# Refractive index at 193 nm, volume per atom and density across a set of crystals that contain selenium

For 14 crystals that contain selenium we list here the refractive index at 193 nm, volume per atom and density, which were obtained from calculations with PBEsol, carried out in GPAW.

```
crystal      structure  refractive index at 193 nm  volume per atom (Å³)  density (g/cm³)
ZnSe         rock salt                        1.05                18.273            6.559
Ag4TeSe5          I4/m                        1.10                20.887            7.584
GaCuSe2          I-42d                        2.05                21.710            5.568
In4Cu4Se5S3       Imm2                        1.91                22.828            5.476
HgGeSe          P2_1/m                        0.88                23.347            8.350
AlAgSe2          I-42d                        2.00                24.096            5.044
Cu2HgSnSe4         I-4                        1.85                24.266            6.521
CdSnSe            Cmme                        0.73                24.865            6.903
ZrZnAg2Se4       I-42m                        1.88                25.452            5.613
Y2Se3            P-3m1                        1.58                25.696            5.360
ZnPb3Se4         Pm-3m                        1.09                26.141            7.963
HgPbSe          P4/nmm                        0.74                27.293            9.872
HgSe          P6_3/mmc                        1.49                27.950            8.305
Sn2TeSe         P4/mmm                        1.30                28.666            6.430
```

The refractive index at 193 nm and the density tend to run in opposite directions: where the refractive index at 193 nm is higher, the density is mostly lower. A departure from this tendency is seen for HgSe and ZnSe. Of the two, HgSe has the higher refractive index at 193 nm, 1.49 compared with 1.05, whereas its density, 8.305 g/cm³, is higher than the 6.559 g/cm³ of ZnSe. CdSnSe and HgPbSe have nearly the same refractive index at 193 nm, 0.73 and 0.74, but their densities differ clearly, at 6.903 g/cm³ and 9.872 g/cm³. Among these crystals the refractive index at 193 nm is highest for GaCuSe2, at 2.05, and lowest for CdSnSe, at 0.73.